# Calculated minimum direct gaps of crystals of two elements

This table contains 9 crystals of two elements. Their minimum direct gaps were computed with TPSS in VASP. The crystal structures had previously been relaxed with r2SCAN. The mean atomic mass follows from the composition and is therefore not a calculated result.

| crystal | minimum direct gap (eV) | mean atomic mass (u) |
|---|---|---|
| CoSb3 (Im-3) | 0.2 | 106 |
| MgTe (rock salt) | 2.5 | 76 |
| ZnSe (zinc blende) | 1.5 | 72 |
| AgCl (rock salt) | 3.1 | 72 |
| Si3Sn2 (C2/m) | 0.3 | 64 |
| In2O3 (R-3c) | 1.3 | 56 |
| Y2O3 (Pbcn) | 4.5 | 45 |
| ZrO2 (P4_2/mnm) | 3.8 | 41 |
| ZrO2 (P3_121) | 5.1 | 41 |

A higher mean atomic mass is in general accompanied by a smaller minimum direct gap. An exception is formed by MgTe and Si3Sn2: MgTe has the higher mean atomic mass (76 u against 64 u), yet its minimum direct gap is larger (2.5 eV against 0.3 eV). AgCl and In2O3 constitute a further case that runs counter to the tendency. The mean atomic mass is higher for AgCl, at 72 u versus 56 u, whereas the minimum direct gap is larger for AgCl (3.1 eV) than for In2O3 (1.3 eV).